On the outward shift of the neighbours, maximum shift of a host atom and density of states near the Fermi level of yttrium vacancies in crystals that contain yttrium

Calculated values of the outward shift of the neighbours, maximum shift of a host atom and density of states near the Fermi level are given below for 8 yttrium vacancies in crystals that contain yttrium. They were obtained with PBEsol, using the unnamed code.

<table>
<tr><th>crystal</th><th>crystal structure</th><th>defect</th><th>mean outward shift of neighbours (Å)</th><th>max. shift of a host atom (Å)</th><th>DOS within 0.4 eV of the Fermi level (states/eV per atom)</th></tr>
<tr><td>Y2BiO2</td><td>I4/mmm</td><td>Y vacancy, −0.75% biaxial strain in the (001) plane, cell of 24 atoms</td><td>0.2</td><td>0.35</td><td>0.227</td></tr>
<tr><td>Y2Sc3N5</td><td>R-3m</td><td>Y vacancy, cell of 39 atoms</td><td>0.1</td><td>0.15</td><td>0.275</td></tr>
<tr><td>Y3Sc2InP6</td><td>P3m1</td><td>Y vacancy (site 3 of 3), cell of 47 atoms</td><td>0.0</td><td>0.09</td><td>0.296</td></tr>
<tr><td>YRh</td><td>CsCl type</td><td>Y vacancy, cell of 31 atoms</td><td>0.1</td><td>0.18</td><td>0.448</td></tr>
<tr><td>Y2Al4FeGe2</td><td>I4/mmm</td><td>Y vacancy, cell of 35 atoms</td><td>-0.1</td><td>0.10</td><td>0.459</td></tr>
<tr><td>Y4TeSe2</td><td>R-3m</td><td>Y vacancy (6-fold site), cell of 27 atoms</td><td>-0.1</td><td>0.11</td><td>0.651</td></tr>
<tr><td>Y8C3N</td><td>R-3m</td><td>Y vacancy (next to 2 C and 1 N), cell of 23 atoms</td><td>0.2</td><td>0.22</td><td>0.814</td></tr>
<tr><td>Th3Y</td><td>Cu3Au type</td><td>Y vacancy, cell of 31 atoms</td><td>-0.1</td><td>0.07</td><td>1.632</td></tr>
</table>

As a rule, though not without exceptions, the crystals with the larger maximum shifts of a host atom are also those with the larger outward shifts of the neighbours. An exception is provided by the Y vacancy in Y4TeSe2 and the Y vacancy in Y3Sc2InP6. The maximum shift of a host atom is larger for the Y vacancy in Y4TeSe2, at 0.11 Å compared with 0.09 Å, yet the outward shift of the neighbours of the Y vacancy in Y4TeSe2 is smaller, at -0.1 Å compared with 0.0 Å. The maximum shift of a host atom ranges from 0.07 Å for the Y vacancy in Th3Y to 0.35 Å for the Y vacancy in Y2BiO2.